For 8 crystals of space group F222, we calculated the lattice parameter b, minimum optical phonon frequency and shear modulus with PET-OMAD-S, using UPET, and the results are collected in the table below.

| crystal | b (Å) | min. optical phonon at Γ (cm⁻¹) | shear modulus (GPa) |
|---|---|---|---|
| ScTaAl2As2 | 8.729 | 104.33 | 73.94 |
| TiNbSi4 | 8.259 | 177.85 | 111.83 |
| TiVSi4 | 8.049 | 184.54 | 115.42 |
| ScNbSn4 | 9.405 | 49.85 | 49.30 |
| HfTiSi2Ge2 | 8.527 | 107.50 | 85.58 |
| TiVGe4 | 8.408 | 102.33 | 92.13 |
| Sr10Si3Ge3 | 11.339 | 16.64 | 16.07 |
| TiNbGe4 | 8.572 | 106.82 | 94.52 |

The minimum optical phonon frequency ranges from 16.64 cm⁻¹ for Sr10Si3Ge3 up to 184.54 cm⁻¹ for TiVSi4. Crystals with a higher minimum optical phonon frequency tend to have a higher shear modulus as well. An exception is ScTaAl2As2: its minimum optical phonon frequency is higher than that of TiVGe4 (104.33 cm⁻¹ against 102.33 cm⁻¹), yet its shear modulus is lower (73.94 GPa against 92.13 GPa). For the 5 crystals that contain titanium, the mean minimum optical phonon frequency comes to 135.81 cm⁻¹, against 56.94 cm⁻¹ for all others.